**Point defects in crystals that contain phosphorus, calculated distance to the site's neighbours, substitution energy and density of states near the Fermi level**

Calculated distance to the site's neighbours, substitution energy and density of states near the Fermi level for 9 point defects in crystals that contain phosphorus. Method r2SCAN, program VASP.

| crystal | crystal structure | defect | mean distance to neighbours (Å) | substitution energy (eV) | DOS within 0.4 eV of the Fermi level (states/eV per atom) |
|---|---|---|---|---|---|
| GaB5As3P3 | P3m1 | Zn-doped, cell of 36 atoms | 2.2627 | 0.45 | 0.1 |
| InBP2 | R3m | Te-doped, cell of 28 atoms | 2.2647 | 2.09 | 0.2 |
| NiWP | P-62m | As-doped, cell of 27 atoms | 2.2792 | 1.34 | 0.6 |
| Al2PN | R-3m | S-doped, cell of 28 atoms | 2.4366 | -0.89 | 0.2 |
| InPd5P | P4/mmm | S-doped, cell of 28 atoms | 2.4534 | 1.24 | 0.2 |
| Nb2Cd3P4 | P-43m | Mg-doped, cell of 36 atoms | 2.4963 | -0.98 | 0.6 |
| MoP | WC type | Se-doped, cell of 36 atoms | 2.5130 | 1.45 | 0.4 |
| Au2PbP2 | Cmcm | Cd-doped, cell of 30 atoms | 2.5374 | 0.54 | 0.3 |
| Nb4CoP | P4/mcc | Te-doped, cell of 24 atoms | 2.7529 | 3.18 | 0.8 |

In most rows a higher density of states near the Fermi level goes with a larger distance to the site's neighbours. Exception: As-doped NiWP has the higher density of states near the Fermi level (0.6 states/eV per atom vs 0.3 states/eV per atom for Cd-doped Au2PbP2), but its distance to the site's neighbours is smaller (2.2792 Å vs 2.5374 Å). Te-doped Nb4CoP has the largest distance to the site's neighbours in the table, 2.7529 Å. Zn-doped GaB5As3P3 has the smallest, 2.2627 Å. Energies are for neutral defects, with atoms taken from or returned to the pure elements.